Calculations with LDA in GPAW provided the work function and density of states near the Fermi level of 12 films that contain boron, which are listed in the table below. Before these calculations, all structures were relaxed with r2SCAN.

| crystal | crystal structure | film | work function (eV) | DOS within 0.2 eV of the Fermi level (states/eV per atom) |
|---|---|---|---|---|
| CrB4(010) | Pnnm | 8.2 Å | 6.135 | 0.34 |
| RuB2(100) | Pmmn | 10.0 Å | 5.287 | 0.30 |
| MoB2(10-11) | P6/mmm | 10.2 Å | 5.206 | 0.38 |
| AlRe2B2(110) | Cmmm | 5.9 Å | 5.110 | 0.74 |
| TaB2(11-20) | P6/mmm | 9.3 Å | 5.084 | 0.30 |
| MgAlB4(100) | Immm | 9.1 Å | 4.851 | 0.19 |
| WB2(10-10) | P6_3/mmc | 10.1 Å | 4.713 | 0.23 |
| RhB(10-10) | NiAs type | 8.7 Å | 4.672 | 0.24 |
| AlMoB(001) | Cmcm | 7.7 Å | 4.624 | 0.51 |
| HfB2(11-20) | P6/mmm | 7.8 Å | 4.530 | 0.46 |
| YNi2B2C(100) | I4/mmm | 7.0 Å | 4.359 | 0.50 |
| MgB2(10-11) | P6/mmm | 12.7 Å | 3.858 | 0.25 |

No clear trend connects the work function with the density of states near the Fermi level among these crystals. The work function ranges from 3.858 eV for MgB2(10-11) to 6.135 eV for CrB4(010).